For 8 crystals that contain nitrogen, the volume per atom, band gap and effective electron mass were calculated with LDA using Quantum ESPRESSO and are given below.

| crystal | structure | volume per atom (Å³) | band gap (eV) | electron mass (mₑ) |
|---|---|---|---|---|
| BN | R3m | 8.61 | 3.924 | 0.49 |
| HfSi5N8 | I-4 | 10.19 | 3.436 | 0.87 |
| Ge2SiN4 | Pm | 11.48 | 3.150 | 0.35 |
| SrCN2 | R-3m | 16.23 | 3.034 | 0.58 |
| GaAlN2 | R-3m | 8.66 | 2.346 | 0.32 |
| HfSi2Ge3N8 | C2 | 10.89 | 1.928 | 0.40 |
| Li2SiN2 | I4/mmm | 12.95 | 0.681 | 0.33 |
| CaMg2PN | P4/mmm | 15.81 | 0.328 | 0.06 |

A larger effective electron mass mostly goes with a larger band gap. The trend does not hold for HfSi5N8 and BN. Although the effective electron mass of HfSi5N8 is larger (0.87 mₑ versus 0.49 mₑ), its band gap, 3.436 eV, is smaller than that of BN, 3.924 eV. The band gap spans from 0.328 eV for CaMg2PN to 3.924 eV for BN.

Compared with measurement, LDA generally yields band gaps that are too small.